**Table: electron–phonon coupling constant, basal-plane Drude plasma energy and mean nearest-neighbour distance of crystals that contain sulfur**

This table gives calculated values of the electron–phonon coupling constant, basal-plane Drude plasma energy and mean nearest-neighbour distance for 18 crystals that contain sulfur. All calculations were carried out with PBEsol in the unnamed code.

```
crystal,electron–phonon coupling λ,basal-plane Drude plasma energy (eV),mean nearest-neighbour distance (Å)
Hf2S (P6_3/mmc),0.31,3.10,2.596
Y3Sb2S (P-3m1),0.31,3.70,2.923
Sc2GeS (R-3m),0.26,3.23,2.642
TiS (P4/nmm),1.11,6.24,2.438
Zr2S (P6_3/mmc),0.29,2.53,2.613
Lu3Sb2S (P-3m1),0.33,3.97,2.857
VS (WC type),0.27,4.27,2.353
Sc2AsS (R-3m),0.32,4.86,2.634
ScS (NiAs type),0.34,3.72,2.595
NbS (NiAs type),1.09,6.40,2.500
ZrS (P4/nmm),1.44,7.36,2.592
Sc3Sb2S (P-3m1),0.31,3.71,2.755
La3Sb2S (P-3m1),0.28,3.06,3.091
NbS (WC type),0.55,5.63,2.500
NbVCS (R3m),0.38,4.61,2.205
LiTiS2 (P-3m1),0.70,4.57,2.465
Sc2SeS (R-3m),0.43,4.54,2.588
TiS (NiAs type),0.42,3.33,2.448
```

The basal-plane Drude plasma energy and the electron–phonon coupling constant broadly move together. A crystal with a higher basal-plane Drude plasma energy will usually have a larger electron–phonon coupling constant, though not always. VS and TiS (NiAs type) go against this tendency. The basal-plane Drude plasma energy is higher for VS (4.27 eV) than for TiS (NiAs type) (3.33 eV), whereas the electron–phonon coupling constant of VS, 0.27, is smaller than that of TiS (NiAs type), 0.42. Another pair that breaks the pattern is Sc2GeS and Zr2S. Although Sc2GeS has the higher basal-plane Drude plasma energy, at 3.23 eV compared with 2.53 eV, its electron–phonon coupling constant of 0.26 is smaller than that of Zr2S, which is 0.29. The electron–phonon coupling constant ranges from 0.26 for Sc2GeS to 1.44 for ZrS.